Crystals of space group P1 that contain tellurium: band gap and lattice parameter b

The table below lists the band gap and lattice parameter b of 15 crystals of space group P1 that contain tellurium. I calculate all values with PBEsol in the unnamed plane-wave code.

```
crystal         band gap (eV)   b (Å)
ZnCu2GeTeSe3            0.000  5.6665
PdPt3Te2Se2S4           0.861  5.7891
ZnCu2GeTe3Se            0.000  5.8736
Ga2CuAgTe2SeS           0.222  5.9038
GaAg2BTeSe3             0.769  5.9855
MgZnCd2TeSe3            1.025  6.0449
TaNbTeSe7               0.000  6.0453
GaAg2BTe3Se             0.690  6.0938
Sc2GeTe2Se2             0.000  6.8569
Zn6Te2Se3S              0.431  7.0012
Ge4Sn2TeSe5             0.198  7.0716
Cd2Cu4Si2Te7Se          0.000  7.3324
ZnCdHgTe3               0.288  7.7676
AlCd2AgTe4              0.203  7.8023
GeSn2TeSe3              0.000  7.8552
```

In this table, the band gap does not follow the lattice parameter b in any clear way. The mean band gap is 0.040 eV among the crystals that contain germanium (there are 5) and 0.449 eV among the others.